**Crystals of four elements and their calculated elastic constant C44, volume per atom and maximum zone-centre phonon frequency without LO shift**

We used VASP 6.6.1 with PBE to calculate the elastic constant C44, volume per atom and maximum zone-centre phonon frequency without LO shift of 14 crystals of four elements, and the table summarizes what came out. Unlike the other columns, the mean atomic mass comes straight from the chemical formula and was not calculated.

| crystal | structure | C44 (GPa) | volume per atom (Å³) | max. phonon at Γ, no LO shift (cm⁻¹) | mean atomic mass (u) |
|---|---|---|---|---|---|
| Cd2HgTe2S | P3m1 | 12.0 | 32.89 | 243.9 | 118.8 |
| Cd2HgSe2S | I-4m2 | 21.3 | 28.85 | 237.6 | 102.6 |
| In4SbAsP2 | R3m | 22.0 | 29.64 | 296.9 | 89.7 |
| Be2HgTe2S | P3m1 | 19.8 | 23.96 | 570.9 | 84.3 |
| Sr2HfPbO6 | Fm-3m | 58.0 | 14.87 | 779.8 | 65.7 |
| MgZn2Cd2S5 | R3m | 18.6 | 23.09 | 372.9 | 54.0 |
| Ba2TiSnO6 | Fm-3m | 100.2 | 13.88 | 714.7 | 53.7 |
| KLaSn2O6 | P4/mmm | 74.8 | 13.88 | 698.6 | 51.1 |
| AlGaIn2O6 | R3 | 67.8 | 11.04 | 629.4 | 42.2 |
| Li2TaNbO6 | P4/m | 67.0 | 11.57 | 856.9 | 38.4 |
| ScAlInN3 | P3m1 | 101.8 | 11.01 | 645.8 | 38.1 |
| Li2WGeO6 | R-3 | 118.0 | 9.83 | 861.7 | 36.6 |
| Ti2GaCuO6 | R3 | 40.3 | 10.48 | 666.6 | 32.5 |
| Mg4NbAlO8 | I-4 | 54.3 | 12.89 | 814.9 | 24.7 |

As a rule, though not in every case, the crystals with a larger volume per atom are those with a lower elastic constant C44. Ba2TiSnO6 and Ti2GaCuO6 go against this tendency: with a volume per atom of 13.88 Å³, Ba2TiSnO6 exceeds Ti2GaCuO6 (10.48 Å³) in this respect, yet its elastic constant C44, 100.2 GPa, is higher than that of Ti2GaCuO6, 40.3 GPa. Of all the crystals listed, Li2WGeO6 has the highest elastic constant C44 (118.0 GPa) and Cd2HgTe2S the lowest (12.0 GPa).